# Calculated values of mean nearest-neighbour distance and density of states near the Fermi level across sheets that contain niobium

Each row of the table corresponds to one of 8 sheets that contain niobium and gives its mean nearest-neighbour distance and density of states near the Fermi level. The values were calculated with PBEsol using GPAW.

```
crystal,mean nearest-neighbour distance (Å),DOS within 0.2 eV of the Fermi level (states/eV per atom)
NbSeO,2.25,1.196
NbSO,2.20,1.189
NbTeO,2.32,1.048
TaNbTe4,2.77,0.960
Nb3TeS5,2.49,0.876
TaNbSb2Te8,2.86,0.580
HfNbTeSe3,2.64,0.459
LuNbSe6,2.58,0.250
```

Looking at the density of states near the Fermi level and the mean nearest-neighbour distance side by side, one tends to fall as the other rises: a higher density of states near the Fermi level mostly comes with a smaller mean nearest-neighbour distance. One departure from this trend is TaNbTe4: its density of states near the Fermi level of 0.960 states/eV per atom is higher than that of LuNbSe6 (0.250 states/eV per atom), yet its mean nearest-neighbour distance, 2.77 Å, is larger than the 2.58 Å of LuNbSe6. Among the crystals listed, the highest density of states near the Fermi level belongs to NbSeO (1.196 states/eV per atom) and the lowest density of states near the Fermi level to LuNbSe6 (0.250 states/eV per atom).